**Calculated layer spacing, band gap and mean nearest-neighbour distance, sheets that contain silver**

Calculated values of layer spacing, band gap and mean nearest-neighbour distance for 6 sheets that contain silver are given below. All runs used PBE+D3(BJ) in Quantum ESPRESSO.

| crystal | form | layer spacing (Å) | band gap (eV) | mean nearest-neighbour distance (Å) |
|---|---|---|---|---|
| AgI | 3 layers | 6.36 | 1.49 | 2.8909 |
| AlAgCl4 | 3 layers | 5.67 | 2.96 | 2.3889 |
| Ag4I2BrCl | 2 layers | 5.82 | 1.35 | 2.7413 |
| AgF2 | 2 layers | 3.01 | 0.00 | 2.0888 |
| AgNO2 | 5 layers | 3.51 | 0.95 | 1.4793 |
| InAgCl4 | 2 layers | 5.79 | 1.91 | 2.5601 |

AgI came out with the largest mean nearest-neighbour distance (2.8909 Å), while AgNO2 had the smallest mean nearest-neighbour distance (1.4793 Å). In most cases, a crystal with a larger mean nearest-neighbour distance also showed a larger layer spacing. One case ran the other way: AgF2, with the larger mean nearest-neighbour distance (2.0888 Å against 1.4793 Å for AgNO2), had a layer spacing of 3.01 Å, smaller than the 3.51 Å of AgNO2.